This table holds calculated gap between filled and empty levels and maximum atomic spin moment for 9 point defects in crystals that contain oxygen, obtained with r2SCAN in VASP 6.6.1.

| crystal | crystal structure | defect | gap between filled and empty levels (eV) | max. spin moment of an atom (μB) |
|---|---|---|---|---|
| Na2O | antifluorite | Na vacancy, cell of 47 atoms | 0.000 | 0.1 |
| In2O3 | R-3c | Li-doped, cell of 30 atoms | 0.000 | 0.3 |
| Zn2CdO3 | P6_3mc | Zn vacancy (site 1 of 2), cell of 47 atoms | 0.044 | 0.4 |
| BiVO4 | I4_1/amd | 25% W | 0.000 | 0.4 |
| Mg5ZnO6 | C2/m | 10% Cu | 0.551 | 0.6 |
| KLi4NbO5 | P-1 | Li-on-Nb antisite, cell of 44 atoms | 0.390 | 0.7 |
| Ba2ZrTiO6 | Pmm2 | V-doped, cell of 40 atoms | 0.900 | 0.9 |
| Mg3Ti2O7 | Cmc2_1 | 25% V | 0.741 | 1.0 |
| MnHO2 | P2_1/c | O vacancy (3-fold site), cell of 31 atoms | 0.827 | 4.3 |

Where the maximum atomic spin moment was larger, the gap between filled and empty levels was usually larger too. The Li-on-Nb antisite in KLi4NbO5 and Mg5ZnO6 with 10% Cu went against this. The Li-on-Nb antisite in KLi4NbO5 had the larger maximum atomic spin moment, 0.7 μB against 0.6 μB, but its gap between filled and empty levels, 0.390 eV, was smaller than the 0.551 eV of Mg5ZnO6 with 10% Cu. For maximum atomic spin moment, the extremes were the O vacancy in MnHO2 at 4.3 μB and the Na vacancy in Na2O at 0.1 μB.